# Data for crystals that contain cobalt: density and volume per atom

In the table below, 9 crystals that contain cobalt are listed together with their density and volume per atom, which were calculated with vdW-DF using SIESTA 5.4.2. It should be noted that the mean atomic mass is taken from the formula rather than from the calculations.

```
crystal             density (g/cm³)  volume per atom (Å³)  mean atomic mass (u)
TaCo (CsCl type)              13.25                 15.03                   120
Ti2CoCu3W2 (I4mm)             10.22                 14.49                    89
Co2Ni2Si3Ge (Pm)               6.21                 13.10                    49
TaCo3 (Cu3Au type)            11.94                 12.43                    89
Co3Mo (Cu3Au type)             9.49                 11.93                    68
CoSi (P2_13)                   6.36                 11.36                    44
CoPdO2 (R-3m)                  7.40                 11.08                    49
CoPtO2 (R-3m)                 10.78                 11.01                    72
CoNiO2 (R-3m)                  6.07                 10.24                    37
```

As a rule, the crystals with the higher mean atomic mass are also those with the larger volume per atom. CoPtO2 and Co2Ni2Si3Ge run against this tendency. Although CoPtO2 has the higher mean atomic mass (72 u, compared with 49 u for Co2Ni2Si3Ge), its volume per atom of 11.01 Å³ is smaller than the 13.10 Å³ of Co2Ni2Si3Ge.

Along CoNiO2 10.24 Å³, CoPdO2 11.08 Å³, CoPtO2 11.01 Å³, where only one element moves down its group, the volume per atom does not follow a single direction. TaCo is found to have the largest volume per atom in the table (15.03 Å³), while CoNiO2 has the smallest (10.24 Å³). For the 3 crystals that contain oxygen, the mean volume per atom is 10.78 Å³. For the remaining crystals it is 13.06 Å³.